Calculated mean nearest-neighbour distance, net spin moment per atom and density for crystals that contain iron

We calculated the mean nearest-neighbour distance, net spin moment per atom and density of 6 crystals that contain iron with PBEsol, using VASP 6.6.1, and the results are collected in the table.

```
crystal              mean nearest-neighbour distance (Å)  net moment per atom (μB)  density (g/cm³)
TiFe2PbO6 (R3)                                    1.9820                       0.0            6.867
CrFeSi2 (P2_1)                                    2.2737                       0.2            6.054
Ba2FeSnO6 (Fm-3m)                                 2.1434                       0.4            6.900
FeAg2GeTe4 (I-42m)                                2.7128                       0.4            7.488
Fe2P (antifluorite)                               2.2322                       0.7            6.917
FeCoPd2 (Heusler)                                 2.5747                       1.4           10.352
```

As a rule, though not a strict one, the crystals with a higher density are also those with a larger net spin moment per atom. The tendency does not always hold. For TiFe2PbO6 the density is 6.867 g/cm³, for CrFeSi2 it is 6.054 g/cm³. The net spin moment per atom of TiFe2PbO6 is 0.0 μB, which is smaller than the 0.2 μB of CrFeSi2.